### Calculated band gap and effective electron mass for crystals that contain arsenic

Below are 17 crystals that contain arsenic. We calculated their band gap and effective electron mass with SCAN, using VASP. The structures used here come from an earlier relaxation with r2SCAN, which is another method. The mean atomic mass is taken from the formula. It is not a result of the calculations.

| crystal | band gap (eV) | mean atomic mass (u) | electron mass (mₑ) |
|---|---|---|---|
| CrAsO4 (Cmcm) | 1.696 | 32 | 0.762 |
| B6AsN5 (Cm) | 0.802 | 17 | 0.444 |
| Al4CdAs4S (R3m) | 1.914 | 55 | 0.341 |
| Al4CdAs4Te (R3m) | 0.996 | 65 | 0.340 |
| Al4CdAs4Se (R3m) | 1.883 | 60 | 0.340 |
| GaBAsP (R3m) | 0.946 | 47 | 0.310 |
| Al4As3P (Pmm2) | 1.613 | 45 | 0.305 |
| K4BeAsP (R3m) | 1.373 | 39 | 0.303 |
| Ca8BiAs3O2 (Amm2) | 1.482 | 56 | 0.278 |
| K4CdAsP (R3m) | 1.034 | 54 | 0.269 |
| K4MgAsP (R3m) | 0.777 | 41 | 0.236 |
| K2SnAs2 (Ibam) | 1.235 | 69 | 0.182 |
| Al3Sb2As (Cm) | 1.084 | 67 | 0.125 |
| Al5GaIn2As8 (Imm2) | 1.004 | 65 | 0.120 |
| Al3Ga3In2As8 (C2) | 0.749 | 70 | 0.070 |
| AlIn2As2P (Imm2) | 0.893 | 73 | 0.070 |
| AlIn4As3P2 (R3m) | 0.446 | 77 | 0.043 |

The effective electron mass is largest for CrAsO4 (0.762 mₑ) and smallest for AlIn4As3P2 (0.043 mₑ). Compare the mean atomic mass and effective electron mass columns. Mostly, where the mean atomic mass is higher, the effective electron mass is smaller. Take Al4CdAs4Te and K4MgAsP. The mean atomic mass of Al4CdAs4Te is higher (65 u vs. 41 u), but its effective electron mass is larger (0.340 mₑ vs. 0.236 mₑ). This goes against the trend. Group the crystals by whether they contain indium. The 4 that do have a mean effective electron mass of 0.076 mₑ. Those that do not have a mean of 0.326 mₑ.

Keep in mind that some of these crystals exist only on paper. Calculations like these cannot tell whether all of them can be made.